This table holds the calculated maximum atomic spin moment and gap between filled and empty levels of 15 point defects in crystals that contain phosphorus. The calculations were done in the unnamed code at the PBEsol level.

```
crystal	crystal structure	defect	max. spin moment of an atom (μB)	gap between filled and empty levels (eV)
PH4F	P6_3mc	F vacancy, cell of 35 atoms	0.35	1.09
Mg2PN3	Cmc2_1	12.5% Sb	0.17	0.38
Cu2AgPS4	I-42m	Mn-doped, cell of 32 atoms	3.32	0.25
ZrPI	–	Zr-on-I antisite, sheet, cell of 36 atoms	0.27	0.12
AuPO4	C2/c	Pt-doped, cell of 36 atoms	0.44	0.08
HgP4	P2_1/c	P-on-Hg antisite, cell of 40 atoms	0.15	0.02
GaP	wurtzite	6.25% Se	0.22	0.02
InP	zinc blende	Co-doped, cell of 32 atoms	1.28	0.00
Al3In5P8	R3m	In vacancy (site 5 of 5), cell of 47 atoms	0.30	0.00
CdGeP2	I-42d	Bi-doped, cell of 40 atoms	0.10	0.00
InPS4	C2	25% As, +0.75% biaxial strain in the (100) plane	0.25	0.00
Mg2VGaP4	I-4	V-on-Mg antisite (site 1 of 2), cell of 32 atoms	1.38	0.00
Li2PNO2	Cmc2_1	Sn-doped, cell of 36 atoms	0.19	0.00
AlGa5P3N3	P3m1	Ga vacancy (site 5 of 5), cell of 47 atoms	0.29	0.00
CuPN2	I-42d	Al-doped, cell of 32 atoms	0.20	0.00
```

In this table, the maximum atomic spin moment and the gap between filled and empty levels show no clear relation. The maximum atomic spin moment is largest for Mn-doped Cu2AgPS4 (3.32 μB) and smallest for Bi-doped CdGeP2 (0.10 μB).